For this report, the volume per atom and density of 13 crystals of space group Pm-3m were calculated with SevenNet-l3i5 using SevenNet, and the results are collected in the following table. It should be said that the mean atomic mass does not come from the calculations but simply from the formula of each crystal.

| crystal | mean atomic mass (u) | volume per atom (Å³) | density (g/cm³) |
|---|---|---|---|
| MgSc3C | 34.2 | 19.35 | 2.938 |
| MgZn3O4 | 35.6 | 10.08 | 5.854 |
| FeNi3O4 | 37.0 | 9.69 | 6.338 |
| Zr3VO8 | 37.7 | 10.89 | 5.750 |
| Mg3TeC | 42.5 | 18.18 | 3.883 |
| V8CoNi3 | 53.5 | 14.06 | 6.323 |
| Ti3InC | 54.1 | 15.35 | 5.853 |
| Mn3IrN | 74.2 | 11.88 | 10.370 |
| YRh3B | 81.7 | 14.98 | 9.056 |
| In | 114.8 | 29.43 | 6.478 |
| Sn | 118.7 | 29.53 | 6.675 |
| Pb4TeS3 | 131.6 | 29.23 | 7.475 |
| Bi | 209.0 | 35.18 | 9.865 |

- The density and the mean atomic mass appear to be linked, since a higher density generally comes with a higher mean atomic mass in this set.
- One exception can be seen when comparing MgZn3O4 with Mg3TeC. Although MgZn3O4 has the higher density (5.854 g/cm³ against 3.883 g/cm³), its mean atomic mass of 35.6 u is lower than that of Mg3TeC, which is 42.5 u.
- It may seem surprising that Mg3TeC is less dense than MgZn3O4 even though its atoms are heavier. The explanation is that each atom of Mg3TeC occupies 18.18 Å³, against 10.08 Å³ for MgZn3O4, and since density is mean atomic mass over volume per atom, the extra space more than makes up for the heavier atoms.
- At 10.370 g/cm³, the density of Mn3IrN is the highest in the table, whereas MgSc3C has the lowest density, with 2.938 g/cm³.
- Among the 3 crystals that contain carbon, the density averages 4.225 g/cm³, whereas the other crystals average 7.418 g/cm³.